Calculations with r2SCAN, performed in VASP 6.6.1, provide the electron affinity and band gap of the 10 films that contain oxygen gathered in the following table. The crystal structures entering these calculations had been relaxed with PBE in a prior step.

\begin{tabular}{lrrrr}
\hline
crystal & crystal structure & film & electron affinity (eV) & band gap (eV) \\
\hline
V2Mn2O7(110) & C2/m & 15.3 Å & 5.037 & 0.78 \\
Y2Te2O(11-20) & P-6m2 & 4.0 Å & 3.350 & 1.03 \\
HfSiO4(110) & F-43m & 11.7 Å & 4.473 & 1.15 \\
Pb2O3(010) & P2\_1/c & 5.8 Å & 4.425 & 1.50 \\
Zr2WO6(010) & – & 8 Å, W at the surface & 3.971 & 1.90 \\
TaNbO5(010) & Cm & 9.6 Å & 4.028 & 2.48 \\
NaLaSeO(11-20) & R3m & 8.0 Å & 1.958 & 2.86 \\
ZrTiO4(010) & P2\_12\_12 & 7.7 Å & 3.740 & 2.98 \\
LaVO4(100) & I4\_1/amd & 3.8 Å & 3.330 & 3.78 \\
ScNbO4(001) & I4\_1/a & 5.3 Å & 3.309 & 4.12 \\
\hline
\end{tabular}

- The electron affinity and the band gap broadly move in opposite directions: where the electron affinity is larger, the band gap is usually smaller.
- Not every pair follows this pattern. Although TaNbO5(010) has a larger electron affinity than Y2Te2O(11-20), 4.028 eV versus 3.350 eV, its band gap of 2.48 eV is larger than that of Y2Te2O(11-20), which is 1.03 eV.
- Of all entries, ScNbO4(001) shows the largest band gap and V2Mn2O7(110) the smallest.
- The crystals Y2Te2O(11-20) and ScNbO4(001) have nearly the same electron affinity, 3.350 eV and 3.309 eV, yet their band gaps differ clearly, at 1.03 eV and 4.12 eV.